Calculations with PBE in FLEUR provided the densities of states near the Fermi level of the 8 crystals that contain ruthenium listed here. The crystal structures were relaxed beforehand with PBEsol. The mean atomic mass is not a calculated result but follows directly from the formula.

| crystal | structure | DOS within 0.2 eV of the Fermi level (states/eV per atom) | mean atomic mass (u) |
|---|---|---|---|
| NbRuSi | half-Heusler | 1.189 | 74 |
| Co3Ru | P6_3/mmc | 1.313 | 69 |
| Ti2RuC2N | P-3m1 | 0.637 | 39 |
| IrRu5 | R32 | 0.824 | 116 |
| AlRu2Mo3 | P4/mmm | 0.744 | 86 |
| LaRu2Ge2 | I4/mmm | 0.462 | 97 |
| Ir6Ru | C2/m | 0.890 | 179 |
| TaCoRhRu | Pmmm | 0.883 | 111 |

The highest density of states near the Fermi level belongs to Co3Ru (1.313 states/eV per atom). The lowest belongs to LaRu2Ge2 (0.462 states/eV per atom). A plot of the mean atomic mass against the density of states near the Fermi level would show no clear trend for this set.